# Calculated values of electron affinity and band gap across films that contain aluminium

For 8 films that contain aluminium, the table reports the electron affinity and band gap. All entries come from PBE+D4 calculations that we run in CP2K. The geometries stem from an earlier relaxation at the PBE level.

```
crystal          crystal structure                     film  electron affinity (eV)  band gap (eV)
AlGaO3(0001)                   R-3                    8.9 Å                     3.2          3.482
Al2O3(10-11)                  R-3c                    4.0 Å                     3.7          3.350
AlGa4P5(100)                  Imm2                    7.8 Å                     4.2          1.386
Al3AsN2(100)                     –  10 Å, As at the surface                     3.9          1.326
Al5As3P2(11-20)                R3m                    8.0 Å                     4.2          1.274
AlGa2As3(11-20)               P3m1                    8.1 Å                     3.8          1.140
AlAs(110)              zinc blende                   22.3 Å                     4.4          0.999
Al4SbAsP2(010)                  Cm                    6.1 Å                     5.2          0.179
```

The largest electron affinity belongs to Al4SbAsP2(010) (5.2 eV) and the smallest electron affinity to AlGaO3(0001) (3.2 eV). A larger band gap mostly goes with a smaller electron affinity in this set. Compared with AlGa2As3(11-20), AlGa4P5(100) has a larger band gap (1.386 eV against 1.140 eV), yet a larger electron affinity (4.2 eV against 3.8 eV), contrary to the trend. The 3 crystals that contain phosphorus have a mean electron affinity of 4.5 eV, and the remaining ones a mean electron affinity of 3.8 eV.